**Crystals that contain ruthenium: transverse speed of sound, elastic constant C11 and elastic constant C33**

Each row holds one of 10 crystals that contain ruthenium, together with its transverse speed of sound, elastic constant C11 and elastic constant C33. The values come from PET-OMat-S calculations run in UPET.

\begin{tabular}{lrrr}
\hline
crystal & transverse speed of sound (km/s) & C11 (GPa) & C33 (GPa) \\
\hline
Al5NiRu (R3m) & 2.830 & 162.32 & 195 \\
Al2CoRu (P4/mmm) & 3.813 & 275.86 & 304 \\
TiNiRuW (P4mm) & 2.595 & 288.13 & 255 \\
TiTaCo3Ru3 (P4mm) & 2.891 & 291.63 & 304 \\
Fe7Ru (P-6m2) & 3.575 & 319.11 & 231 \\
AlGaIrRu (P4mm) & 2.971 & 351.09 & 351 \\
Fe3RuSi4 (R3) & 4.151 & 367.22 & 402 \\
TiRu2W (P4/mmm) & 2.976 & 413.75 & 356 \\
NiPtRu2 (P-6m2) & 2.687 & 420.88 & 413 \\
NbRuN (P4/nmm) & 3.986 & 457.90 & 434 \\
\hline
\end{tabular}

Across the table, a higher elastic constant C33 is mostly found in crystals whose elastic constant C11 is higher. For Fe7Ru and Al2CoRu the tendency is reversed: elastic constant C11 319.11 GPa against 275.86 GPa, elastic constant C33 231 GPa against 304 GPa, so Fe7Ru has the higher elastic constant C11 but the lower elastic constant C33. Averaged over the 3 crystals that contain aluminium, the elastic constant C11 is 263.09 GPa, against 365.52 GPa for the rest.